We consider 11 films with (001) faces. Their mean nearest-neighbour distance, maximum atomic spin moment and work function were computed in the unnamed code at the PBE level and are listed below.

| crystal | crystal structure | film | mean nearest-neighbour distance (Å) | max. spin moment of an atom (μB) | work function (eV) |
|---|---|---|---|---|---|
| CrCoSi2(001) | P2_1 | 9.1 Å | 2.33 | 2.61 | 3.9 |
| NbCrP(001) | Pnma | 3.7 Å | 2.40 | 0.36 | 4.1 |
| Ti3BSe2(001) | – | 9 Å, B at the surface | 2.41 | 0.32 | 4.2 |
| Ni(001) | fcc | 10.6 Å | 2.46 | 0.76 | 4.9 |
| Fe(001) | fcc | 14.0 Å | 2.46 | 2.72 | 4.7 |
| AlCoRu(001) | – | 8 Å, Ru at the surface | 2.49 | 1.38 | 4.4 |
| Ni3Pt2(001) | C2/m | 8.4 Å | 2.52 | 0.85 | 4.8 |
| Mn2AlSb(001) | P2_1 | 14.8 Å | 2.57 | 3.31 | 4.1 |
| MnTe2(001) | Fd-3m | 5.5 Å | 2.61 | 3.25 | 4.9 |
| MnCr2Te6(001) | – | 8 Å, Cr at the surface | 2.63 | 3.10 | 4.9 |
| MnSn2Te6(001) | – | 8 Å, Sn at the surface | 2.79 | 3.05 | 4.9 |

The maximum atomic spin moment and the mean nearest-neighbour distance tend to rise together. Where the maximum atomic spin moment is larger, the mean nearest-neighbour distance is mostly larger too. Compare CrCoSi2(001) and Ni(001). The maximum atomic spin moment of CrCoSi2(001) is larger, at 2.61 μB against 0.76 μB. Yet its mean nearest-neighbour distance is smaller: 2.33 Å against 2.46 Å. Among these crystals, the maximum atomic spin moment of Mn2AlSb(001) is largest, namely 3.31 μB. That of Ti3BSe2(001) is smallest, namely 0.32 μB.